### Data on crystals of space group R-3m that contain palladium: maximum atomic spin moments

The table below gives the maximum atomic spin moments of 18 crystals of space group R-3m that contain palladium, calculated with PBE in VASP. The mean atomic mass requires no calculation, being determined by the formula.

| crystal | mean atomic mass (u) | max. spin moment of an atom (μB) |
|---|---|---|
| Ni3PdSi6 | 45 | 0.00 |
| CrPdO2 | 48 | 2.75 |
| Co2Ni4Pd | 66 | 1.80 |
| Ni4Pd | 68 | 0.72 |
| VCo2Pd | 69 | 0.89 |
| VMn2Co6Pd3 | 69 | 2.83 |
| Co5Pd2 | 73 | 1.80 |
| Fe3Pd2 | 76 | 2.97 |
| Fe4Pd3 | 78 | 2.84 |
| Ni3Pd2 | 78 | 0.78 |
| Mn3NiPd4Ge2 | 79 | 3.90 |
| Mn4PdPt | 87 | 3.90 |
| Co4PdPt | 90 | 1.81 |
| Mn3Pd5Sn2 | 93 | 4.02 |
| Mn5In4Pd10Sb | 96 | 3.95 |
| HfMn2Pd9 | 104 | 3.96 |
| V3Pd5Pb2 | 110 | 2.21 |
| Cr3Pd5Pb2 | 110 | 3.61 |

On the whole, a larger maximum atomic spin moment goes with a higher mean atomic mass. The tendency does not hold for Mn3NiPd4Ge2 and V3Pd5Pb2. Here the crystal with the larger maximum atomic spin moment, Mn3NiPd4Ge2 (3.90 μB against 2.21 μB), has the lower mean atomic mass (79 u against 110 u). Another exception is found for CrPdO2 and Ni3Pd2. Of the two, CrPdO2 has the larger maximum atomic spin moment, at 2.75 μB against 0.78 μB, but its mean atomic mass (48 u) is lower than that of Ni3Pd2 (78 u). Of the crystals listed, Mn3Pd5Sn2 has the largest maximum atomic spin moment (4.02 μB) and Ni3PdSi6 the smallest maximum atomic spin moment (0.00 μB). Of the crystals listed, 6 contain manganese. Their mean maximum atomic spin moment is 3.76 μB, compared with 1.85 μB for the others.